Calculated electron affinity and ionisation energy of sheets that contain sulfur

This table covers 6 sheets that contain sulfur. The electron affinity and ionisation energy shown for each were computed with LDA, and the runs were done in ABINIT. We took the structures as relaxed with r2SCAN+D3(BJ) and did not relax them again.

| crystal | form | electron affinity (eV) | ionisation energy (eV) |
|---|---|---|---|
| ZrS2 | 3 layers | 5.6 | 6.586 |
| SnS2 | single layer | 5.5 | 6.947 |
| SiS2 | 3 layers | 4.3 | 5.735 |
| WS2 | 4 layers | 4.3 | 5.366 |
| W3MoS8 | single layer | 4.3 | 6.030 |
| WSeS | single layer | 3.9 | 5.637 |

As a rule, the electron affinity is larger where the ionisation energy is higher, with some exceptions. One exception is SnS2, with an ionisation energy of 6.947 eV and an electron affinity of 5.5 eV, compared with ZrS2, with an ionisation energy of 6.586 eV and an electron affinity of 5.6 eV. Its ionisation energy is higher, but its electron affinity is smaller. Crystals that contain tungsten, 3 in this table, average 5.678 eV in ionisation energy, while the others average 6.423 eV. The ionisation energy is highest for SnS2, with 6.947 eV, and lowest for WS2, with 5.366 eV.